Calculations with LAK in VASP provide the minimum direct gap, density and mean nearest-neighbour distance of the 13 crystals that contain antimony compiled below. Unlike the other quantities, the mean atomic mass is obtained from the formula rather than from the calculations.

```
crystal           mean atomic mass (u)  minimum direct gap (eV)  density (g/cm³)  mean nearest-neighbour distance (Å)
Sr2BiSbO6 (C2/m)                 60.20                      3.6             6.63                               2.1410
SbO2 (C2/c)                      51.25                      3.0             6.47                               2.0016
B2SbAs (P-4m2)                   54.58                      1.3             5.53                               2.1723
InBSbAs (R3m)                    80.58                      0.3             5.48                               2.3087
CaSb2O6 (P-31m)                  42.18                      4.1             5.20                               2.0428
Ga2SbP (P-4m2)                   73.05                      0.5             4.75                               2.5045
InAlSb2 (R3m)                    96.33                      0.7             4.71                               2.7575
Ga4SbP3 (P6_3mc)                 61.70                      1.1             4.43                               2.4337
Al2GaSb3 (P3m1)                  81.49                      0.9             4.40                               2.7101
LiBeSb (P6_3mc)                  45.90                      1.5             4.37                               2.5663
Al3GaSb3P (Cm)                   68.37                      0.9             4.06                               2.5526
Al2SbAs (R3m)                    62.66                      1.0             3.84                               2.5467
Al4SbP3 (Cm)                     40.33                      1.4             2.92                               2.4141
```

With 2.7575 Å, InAlSb2 shows the largest mean nearest-neighbour distance of the crystals listed, whereas SbO2 shows the smallest mean nearest-neighbour distance, 2.0016 Å. For the majority of entries, a higher density is accompanied by a smaller mean nearest-neighbour distance. InAlSb2 and Al4SbP3 run counter to this trend. The density is 4.71 g/cm³ for InAlSb2 and 2.92 g/cm³ for Al4SbP3, whereas the mean nearest-neighbour distance is 2.7575 Å and 2.4141 Å, so that the mean nearest-neighbour distance of InAlSb2 is larger despite its higher density.